Calculated maximum atomic spin moment and density of states near the Fermi level of films that contain manganese

For 8 films that contain manganese, this entry gives maximum atomic spin moment and density of states near the Fermi level as obtained from LDA calculations in SIESTA 5.4.2. The geometries used here come from an earlier relaxation with PBEsol.

```
crystal,crystal structure,film,max. spin moment of an atom (μB),DOS within 0.2 eV of the Fermi level (states/eV per atom)
MnAu4(110),I4/m,4.5 Å,3.96,0.318
Ba2TiMnSe6(10-10),P-3m1,18.0 Å,2.72,0.334
Mn2Ga5(100),P4/mbm,8.7 Å,2.75,0.501
CsMn2P2(101),I4/mmm,7.3 Å,2.99,0.529
MnRh2Sn(110),Heusler,6.6 Å,3.93,0.741
CaMnZn2(100),P4/nmm,8.1 Å,0.00,0.836
NbMn(010),Cmmm,11.1 Å,1.27,1.176
Mn3Sn(0001),P6_3/mmc,6.4 Å,2.11,1.550
```

The maximum atomic spin moment ranges from 0.00 μB for CaMnZn2(100) to 3.96 μB for MnAu4(110). In most cases, a crystal whose maximum atomic spin moment is larger has a lower density of states near the Fermi level. MnRh2Sn(110) runs against this tendency: its maximum atomic spin moment of 3.93 μB is larger than that of Ba2TiMnSe6(10-10) (2.72 μB), yet its density of states near the Fermi level, 0.741 states/eV per atom, is higher than the 0.334 states/eV per atom of Ba2TiMnSe6(10-10).